# Work function, surface energy and band gap for a set of films that contain magnesium

In the table below, 8 films that contain magnesium are listed together with their work function, surface energy and band gap, which were calculated with PBEsol using GPAW.

| crystal | crystal structure | film | work function (eV) | surface energy (J/m²) | band gap (eV) |
|---|---|---|---|---|---|
| MgCuS2(100) | C2/m | 6.7 Å | 5.30 | 0.46 | 0.00 |
| LiMg2(10-10) | P-3m1 | 10.9 Å | 3.55 | 0.65 | 0.00 |
| Mg2Hg(100) | Pnma | 6.1 Å | 3.58 | 0.71 | 0.00 |
| Mg2CdAu(110) | Heusler | 4.7 Å | 3.97 | 0.77 | 0.00 |
| Mg3Pd(111) | Cu3Au type | 9.6 Å | 4.06 | 0.91 | 0.00 |
| MgAl5(010) | C2/m | 8.8 Å | 3.70 | 1.04 | 0.00 |
| MgAl2Cu(001) | Cmcm | 14.2 Å | 4.28 | 1.54 | 0.00 |
| MgBC(11-20) | P-6m2 | 5.7 Å | 3.36 | 1.77 | 0.00 |

MgBC(11-20) is found to have the highest surface energy in the table (1.77 J/m²), while MgCuS2(100) has the lowest (0.46 J/m²). Within this table, the surface energy gives no clear indication of the work function.